Band gaps calculated for crystals of space group P-4m2

For 8 crystals of space group P-4m2, the band gaps were computed at the PBE level with FLEUR. The results are collected in the table. The geometries used here had been relaxed with r2SCAN. The mean atomic mass is not a result of the calculations but follows directly from the formula.

```
crystal  mean atomic mass (u)  band gap (eV)
W7Mo                      173          0.000
ScNbO4                     34          1.911
B2PN                       17          0.506
In2SbAs                   107          0.000
Si3Ge                      39          0.368
LaNbO4                     49          1.387
Hg2TeS                    140          0.000
YNbO4                      41          1.701
```

- When one element is replaced by its heavier group homologues, as in ScNbO4 1.911 eV, YNbO4 1.701 eV, LaNbO4 1.387 eV, the band gap is found to decrease at each step.
- The mean atomic mass is mostly lower where the band gap is larger.
- An exception is formed by LaNbO4 and Si3Ge: the band gap of LaNbO4 (1.387 eV) is larger than that of Si3Ge (0.368 eV), yet its mean atomic mass (49 u) is higher than that of Si3Ge (39 u).
- Averaged over the 3 crystals that contain niobium, the band gap is 1.666 eV. For the other crystals the average is 0.175 eV.